**Survey of distance to the site's neighbours, change in volume per atom and density of states near the Fermi level across point defects in crystals that contain indium**

This section reports calculated distance to the site's neighbours, change in volume per atom and density of states near the Fermi level for 11 point defects in crystals that contain indium. All values come from r2SCAN calculations carried out in the unnamed plane-wave code.

```
crystal    crystal structure                      defect  mean distance to neighbours (Å)  change in volume (%)  DOS within 0.4 eV of the Fermi level (states/eV per atom)
Al2InBSb4                R3m  Si-doped, cell of 32 atoms                           2.7534                  2.30                                                      0.093
In3Pd2                 P-3m1  Ag-doped, cell of 30 atoms                           2.9282                  0.78                                                      0.255
In2Pt           antifluorite                      25% Sn                           2.9736                  6.73                                                      0.302
In3Au4Sn3               P3m1                    8.33% Pt                           2.7898                 -1.01                                                      0.337
In2Ag                 I4/mcm                    12.5% Cd                           3.0035                  1.25                                                      0.370
InSb                    Cmcm                    16.7% Ga                           3.2231                 -2.24                                                      0.373
Nb2InC              P6_3/mmc  Mo-doped, cell of 32 atoms                           2.1570                 -0.59                                                      0.435
InP                rock salt                      25% Fe                           2.7270                 -3.75                                                      0.493
InNi                  P6/mmm  Hg-doped, cell of 36 atoms                           2.6374                  0.11                                                      0.514
Zr6In2Co               P-62m                      25% Mg                           3.1318                 -0.15                                                      1.073
Ti3In               P6_3/mmc  Ga-doped, cell of 24 atoms                           2.8733                 -1.64                                                      1.101
```

In terms of distance to the site's neighbours, InSb with 16.7% Ga (3.2231 Å) and Mo-doped Nb2InC (2.1570 Å) mark the two ends of the range. There is no evident trend linking the distance to the site's neighbours to the change in volume per atom across these entries.